### The effective electron mass, density, band gap and effective hole mass of crystals of space group Pm that contain sulfur

The table below lists the effective electron mass, density, band gap and effective hole mass of 10 crystals of space group Pm that contain sulfur, all calculated with r2SCAN+D3(BJ) in VASP.

| crystal | electron mass (mₑ) | density (g/cm³) | band gap (eV) | hole mass (mₑ) |
|---|---|---|---|---|
| In8Se7S | 0.13 | 5.348 | 0.9 | 0.241 |
| Hf2Se3S | 0.50 | 7.094 | 0.8 | 0.293 |
| Ga3In5Se5S3 | 0.16 | 4.990 | 1.1 | 0.311 |
| Al8Te3Se3S2 | 0.57 | 3.535 | 1.3 | 0.339 |
| In2Sb2SeS | 0.49 | 5.071 | 1.1 | 0.799 |
| MoSeS | 0.66 | 5.974 | 0.9 | 0.818 |
| W3MoTe2Se3S3 | 0.68 | 8.206 | 0.6 | 0.900 |
| W3MoTe3SeS4 | 0.55 | 8.106 | 0.7 | 1.092 |
| Bi4Sb4Te5SeS6 | 0.34 | 6.438 | 0.7 | 1.407 |
| W2Mo2Te5S3 | 0.66 | 7.779 | 0.8 | 1.806 |

The values of band gap span the interval between W3MoTe2Se3S3, at 0.6 eV, and Al8Te3Se3S2, at 1.3 eV. As a rule, though not without exceptions, the crystals whose density is higher are those whose band gap is smaller. A case that does not fit is that of W2Mo2Te5S3 and Bi4Sb4Te5SeS6. The density is 7.779 g/cm³ for W2Mo2Te5S3 and 6.438 g/cm³ for Bi4Sb4Te5SeS6, and the band gap is 0.8 eV and 0.7 eV, so the crystal with the higher density here has the larger band gap. Averaged over the 3 crystals that contain tungsten, the band gap is 0.7 eV. For the remaining crystals the mean is 1.0 eV.